**Band gap, density and mean nearest-neighbour distance of crystals that contain yttrium**

For each of 10 crystals that contain yttrium, the table gives the band gap, density and mean nearest-neighbour distance as calculated with r2SCAN+rVV10 in the unnamed code.

| crystal | band gap (eV) | density (g/cm³) | mean nearest-neighbour distance (Å) |
|---|---|---|---|
| Y3Ga8 (Immm) | 0.000 | 6.3 | 2.628 |
| Ba2YNbO6 (Fm-3m) | 3.539 | 6.1 | 2.213 |
| Y3AlN4 (R-3m) | 0.738 | 5.6 | 2.329 |
| Y2SiSnO7 (Cm) | 4.382 | 4.7 | 1.843 |
| YP5 (P2_1/m) | 0.292 | 3.3 | 2.294 |
| Y2Ga8Co (P4/mmm) | 0.000 | 6.8 | 2.722 |
| YNiBi (half-Heusler) | 0.301 | 8.9 | 2.780 |
| Y2O3 (P-3m1) | 4.663 | 5.6 | 2.265 |
| YPd2Si2 (I4/mmm) | 0.000 | 7.1 | 2.532 |
| YSc2In2N5 (Imm2) | 1.395 | 6.4 | 2.282 |

Where the mean nearest-neighbour distance is larger, the band gap is mostly smaller. Compare YNiBi with YPd2Si2: the mean nearest-neighbour distance is 2.780 Å against 2.532 Å, so larger for YNiBi, while the band gap of YNiBi is larger, 0.301 eV against 0.000 eV. With mean nearest-neighbour distance values of 2.294 Å and 2.265 Å, YP5 and Y2O3 are nearly matched, while their band gap values of 0.292 eV and 4.663 eV are not.